# Minimum direct gaps for a set of crystals of three elements

For 9 crystals of three elements we computed the minimum direct gaps at the LMBJ level in VASP 6.6.1. The results are given in the following table. For the structures, we relied on a prior relaxation with HSE06. We list the mean atomic mass for reference. It is taken from the formula rather than computed.

```
crystal                   minimum direct gap (eV)  mean atomic mass (u)
AlAgSe2 (I-42d)                              2.36                    73
AlAgTe2 (I-42d)                              1.99                    98
SrSnO3 (Imma)                                3.67                    51
SiGeO4 (I-4)                                 7.94                    27
AlCuS2 (I-42d)                               2.50                    39
KTaO3 (cubic perovskite)                     4.45                    54
SrSnO3 (I4/mcm)                              3.66                    51
GeSnSe4 (I-4)                                2.31                    85
Ge4Te3Se (Pm)                                0.54                    94
```

- On the whole, the mean atomic mass goes down as the minimum direct gap goes up: where the minimum direct gap is larger, the mean atomic mass is mostly lower.
- The trend does not hold for KTaO3 and AlCuS2. The minimum direct gap is 4.45 eV for KTaO3 and 2.50 eV for AlCuS2, while the mean atomic mass is 54 u for KTaO3, which is higher than the 39 u of AlCuS2.
- If we take only the 4 crystals that contain oxygen, the mean minimum direct gap is 4.93 eV. For the rest it is 1.94 eV.
- Looking at the minimum direct gap, SiGeO4 comes out on top with 7.94 eV, and Ge4Te3Se comes last with 0.54 eV.